# Minimum direct gaps across a set of crystals that contain oxygen

What follows is a table of 15 crystals that contain oxygen together with their minimum direct gaps. The values are not measured but calculated, using mBJ as implemented in VASP. It should be said that the structures were not relaxed in these calculations but had been relaxed beforehand with LDA. Of the quantities in the table, only the mean atomic mass is not a calculated result, being given by the formula of each crystal.

```
crystal           structure  minimum direct gap (eV)  mean atomic mass (u)
WSb2O6                 Aea2                      1.7                    58
ZrO2               P4_2/nmc                      5.2                    41
ScGa2InO6                R3                      5.2                    40
Sr3Mo2O9               R-3c                      3.6                    43
SiGeSnO6                 P2                      5.6                    35
BaCaSn2O6            P4/mmm                      4.2                    51
GeO2                 P3_221                      5.9                    35
PbTiO3     cubic perovskite                      2.2                    61
TaAlGe2O6             Fm-3m                      2.9                    45
NaNO3                  R-3c                      5.5                    17
LiAlO2                 R-3m                      8.8                    16
Li2HfO3                C2/m                      6.6                    40
HfTiPb2O6              P4mm                      2.6                    74
SnSiO4                 Cmmm                      4.1                    35
SrCaHf2O6             I-42m                      5.9                    58
```

The largest minimum direct gap in the table belongs to LiAlO2 and the smallest to WSb2O6, the two values being 8.8 eV and 1.7 eV. The minimum direct gap broadly moves against the mean atomic mass, so that crystals whose mean atomic mass is higher tend to have a minimum direct gap that is smaller. The tendency does not hold everywhere. Compared with SnSiO4, SrCaHf2O6 has the higher mean atomic mass (58 u against 35 u) but a minimum direct gap that is larger, 5.9 eV against 4.1 eV.

A calculation of this kind cannot decide whether a crystal can be made, and some of the crystals here exist only on paper.